Point defects in crystals that contain sulfur: maximum gap near the Fermi level and change in volume per atom

Below are maximum gap near the Fermi level and change in volume per atom of 10 point defects in crystals that contain sulfur, all computed with PBE+D3(BJ) in VASP.

```
crystal     crystal structure                      defect  max. gap near the Fermi level (eV)  change in volume (%)
PtSn3Se2S6                 Cm   I-doped, cell of 24 atoms                               0.902                  3.15
Ga3InSe3S                P3m1                    8.33% Hg                               0.547                  0.39
Mo2TeS3                  Imm2  Re-doped, cell of 24 atoms                               0.547                 -1.09
WMo3Se7S                 P3m1  Br-doped, cell of 36 atoms                               0.486                 -0.08
WSeS                    P-6m2  Nb-doped, cell of 24 atoms                               0.727                  0.39
W2Se3S                   P3m1                    8.33% Br                               0.352                  0.47
Mo2TeSe2S               P-3m1  Cl-doped, cell of 36 atoms                               0.224                 -0.50
SeS                        P2                    8.33% Sb                               0.582                 -1.40
W3MoSeS7                 P3m1                    4.76% Sb                               0.353                  1.31
HfSeS                    P3m1  Cl-doped, cell of 27 atoms                               0.609                 -0.08
```

The maximum gap near the Fermi level does not follow the change in volume per atom in any clear way. The change in volume per atom is largest for I-doped PtSn3Se2S6, at 3.15 %, and smallest for SeS with 8.33% Sb, at -1.40 %.